Below are calculated values of the energy above the bulk and density of states near the Fermi level for 10 single layers, obtained with PBE+D3(BJ) in VASP 6.6.1.

```
crystal     energy above the bulk (J/m²)  DOS within 0.2 eV of the Fermi level (states/eV per atom)
Ni3CuI8                              0.3                                                       0.46
VPtTe2Se2                            0.6                                                       0.48
HgSnSe3                              0.4                                                       0.37
CuBr2                                0.3                                                       0.89
Nb2SnS6                              0.5                                                       0.24
TaSbSe4                              0.4                                                       0.28
ZrTiTe2N                             0.6                                                       0.40
TiMoS4                               0.6                                                       0.55
Hf3Te2Se3S                           0.4                                                       0.16
VSnSe4                               0.5                                                       0.51
```

Across the table, the density of states near the Fermi level ranges from 0.16 states/eV per atom for Hf3Te2Se3S to 0.89 states/eV per atom for CuBr2. Within this table, the density of states near the Fermi level and the energy above the bulk show no clear relation to each other.